**Table of maximum gap near the Fermi level, maximum atomic spin moment and substitution energy for point defects in crystals that contain tin**

The maximum gap near the Fermi level, maximum atomic spin moment and substitution energy given here for 6 point defects in crystals that contain tin were calculated, with PBEsol as the method and VASP as the code.

```
crystal    crystal structure                      defect  max. gap near the Fermi level (eV)  max. spin moment of an atom (μB)  substitution energy (eV)
BaSnO3      cubic perovskite  Tl-doped, cell of 40 atoms                               0.514                               0.3                      6.34
HfSi2SnO8              I-4m2   B-doped, cell of 36 atoms                               2.541                               0.2                      3.80
Sn4Se3S5                 R3m  Al-doped, cell of 24 atoms                               0.341                               0.1                     -0.58
ZnSnBi2O6                 R3  Ti-doped, cell of 40 atoms                               2.488                               0.7                     -2.86
SnSeO4                  Pnma  Fe-doped, cell of 24 atoms                               1.037                               3.5                      1.82
SiSn3O8                 Cmmm   N-doped, cell of 24 atoms                               0.956                               0.6                      4.34
```

In this table, the substitution energy and the maximum gap near the Fermi level show no clear relation. The highest substitution energy belongs to Tl-doped BaSnO3, at 6.34 eV. The lowest belongs to Ti-doped ZnSnBi2O6, at -2.86 eV. Only neutral defects are considered, and any atom added or removed is exchanged with its pure element.